# Computed lattice parameter c and elastic constant C44 for crystals of the NiAs type

The table below lists the lattice parameter c and elastic constant C44 of 9 crystals of the NiAs type, all calculated with PBEsol in SIESTA.

| crystal | c (Å) | C44 (GPa) |
|---|---|---|
| TiCu | 4.67 | 38.79 |
| AuHg | 5.47 | 27.78 |
| PdTe | 5.64 | 27.23 |
| AlP | 5.78 | 46.50 |
| ScS | 6.38 | 92.57 |
| ScSe | 6.68 | 80.04 |
| ScTe | 6.99 | 67.80 |
| ZrSe | 7.45 | 141.28 |
| HfSe | 7.47 | 143.36 |

Crystals with a larger lattice parameter c tend to have a higher elastic constant C44 as well, though not necessarily without exceptions. The trend does not hold for PdTe and TiCu. Although the lattice parameter c of PdTe is larger (5.64 Å versus 4.67 Å), its elastic constant C44 (27.23 GPa) is lower than that of TiCu (38.79 GPa).

Of the crystals listed, 3 contain selenium. Their elastic constant C44 averages 121.56 GPa, against 50.11 GPa for the remaining ones. Going down the group in the series ScS 92.57 GPa, ScSe 80.04 GPa, ScTe 67.80 GPa, the elastic constant C44 falls at every step.